**Calculated change in volume per atom, substitution energy and distance to the site's neighbours of point defects in crystals that contain tantalum**

For 13 point defects in crystals that contain tantalum I have computed the change in volume per atom, substitution energy and distance to the site's neighbours with PET-MAD-S 1.6, using UPET. The results are collected in the table below.

| crystal | crystal structure | defect | change in volume (%) | substitution energy (eV) | mean distance to neighbours (Å) |
|---|---|---|---|---|---|
| TaGe2 | P6_222 | Sb-doped, cell of 27 atoms | 1.9 | 1.1 | 2.8601 |
| TaMoCN | R3m | F-doped, cell of 28 atoms | 1.5 | -1.1 | 2.4970 |
| Ti3TaSi4 | Pmmm | Ge-doped, cell of 32 atoms | 0.8 | 0.2 | 2.8416 |
| Ta | bcc | Zr-doped, cell of 32 atoms | 0.7 | 0.4 | 2.9245 |
| Ti4TaAl2C3 | R3m | B-doped, cell of 40 atoms | 0.6 | 1.7 | 2.1604 |
| TaCo2Ir | P4/mmm | Ag-doped, cell of 32 atoms | 0.4 | 2.1 | 2.6602 |
| TiTaAl4 | Amm2 | Nb-doped, cell of 36 atoms | 0.0 | -0.3 | 2.8361 |
| TaNbP2 | Imm2 | S-doped, cell of 36 atoms | -0.1 | 0.0 | 2.5359 |
| LiTaO3 | R3c | Sb-doped, cell of 70 atoms | -0.2 | 5.7 | 1.9858 |
| TaNbC | C2/m | N-doped, +1.5% biaxial strain in the (11-20) plane, cell of 24 atoms | -0.2 | -0.9 | 2.2001 |
| TaNb2VN4 | Pmm2 | Ti-doped, cell of 32 atoms | -0.8 | -1.0 | 2.1779 |
| TaSiC2 | R3m | N-doped, cell of 28 atoms | -0.9 | -1.1 | 1.9806 |
| TaNb2C3 | P-3m1 | Ti-doped, cell of 24 atoms | -1.0 | -0.9 | 2.2122 |

The largest distance to the site's neighbours in the table belongs to Zr-doped Ta and the smallest to N-doped TaSiC2. I find that change in volume per atom and distance to the site's neighbours tend to rise together: where the change in volume per atom is larger, the distance to the site's neighbours is usually larger as well. A counterexample: Sb-doped LiTaO3 (change in volume per atom -0.2 %, distance to the site's neighbours 1.9858 Å) and Ti-doped TaNb2C3 (change in volume per atom -1.0 %, distance to the site's neighbours 2.2122 Å). The change in volume per atom of Sb-doped LiTaO3 is larger, yet its distance to the site's neighbours is smaller. A further exception concerns F-doped TaMoCN and Nb-doped TiTaAl4: F-doped TaMoCN has the larger change in volume per atom (1.5 % against 0.0 %), yet its distance to the site's neighbours of 2.4970 Å is smaller than the 2.8361 Å of Nb-doped TiTaAl4. The 5 crystals that contain carbon have a mean distance to the site's neighbours of 2.2101 Å, the others one of 2.6028 Å. I treat all defects as neutral, and I give their energies for atoms exchanged with the pure elements.